The following 10 crystals that contain nitrogen were calculated with PBEsol in VASP, and the table reports their mean nearest-neighbour distance, Young's modulus and elastic constant C44.

```
crystal     structure  mean nearest-neighbour distance (Å)  Young's modulus (GPa)  C44 (GPa)
CaNbNO2          P4mm                               2.0036                 121.38         41
SrTaNO2          P4mm                               2.0957                 229.93         91
Nb2W2CN          P4mm                               2.1572                 445.66        151
Al3GaIn2N6       P3m1                               1.9358                 216.39         70
Ge3N4           I-43d                               1.8476                 256.68        151
Y2InN3          P-3m1                               2.3839                 243.25         82
ScAl2InN4         I-4                               1.9579                 186.05        110
NbMo3N4         P-6m2                               2.1603                 582.42        252
Al4GaAs3N2      I-4m2                               2.2151                 131.29         57
Fe3NiN          Pm-3m                               2.0097                 192.57         61
```

The Young's modulus and the mean nearest-neighbour distance appear to be unrelated for the crystals considered here. The largest mean nearest-neighbour distance in the table belongs to Y2InN3 (2.3839 Å), and the smallest to Ge3N4 (1.8476 Å).